### Young's modulus, bulk modulus, band gap and volume per atom of crystals that contain chlorine

For 8 crystals that contain chlorine I calculated Young's modulus, bulk modulus, band gap and volume per atom with r2SCAN+rVV10. The runs were done in VASP, and the results are in the table.

\begin{tabular}{lrrrrr}
\hline
crystal & structure & Young's modulus (GPa) & bulk modulus (GPa) & band gap (eV) & volume per atom (Å³) \\
\hline
LiCl & rock salt & 63.8 & 37.4 & 7.354 & 16.3 \\
BeCl2 & Ibam & 21.6 & 14.1 & 6.988 & 21.6 \\
BeBrCl & Ima2 & 20.2 & 13.0 & 6.317 & 24.1 \\
KCdCl3 & cubic perovskite & 41.0 & 38.5 & 2.555 & 27.5 \\
RbCdCl3 & cubic perovskite & 44.0 & 38.5 & 2.529 & 27.8 \\
CsCdCl3 & cubic perovskite & 47.7 & 38.9 & 2.476 & 28.5 \\
CoCl2 & R-3m & 37.1 & 30.0 & 1.490 & 20.4 \\
CoCl2 & CdI2 type & 37.6 & 29.8 & 1.478 & 20.3 \\
\hline
\end{tabular}

Crystals with a higher bulk modulus tend to have a higher Young's modulus as well, though not without exceptions. KCdCl3 goes against this: its bulk modulus is higher than that of LiCl (38.5 GPa against 37.4 GPa), yet its Young's modulus is lower (41.0 GPa against 63.8 GPa).

For KCdCl3 41.0 GPa, RbCdCl3 44.0 GPa, CsCdCl3 47.7 GPa, where one element moves down its group, each step gives a larger value of Young's modulus. The Young's modulus of LiCl is the highest in the set (63.8 GPa), and that of BeBrCl is the lowest (20.2 GPa).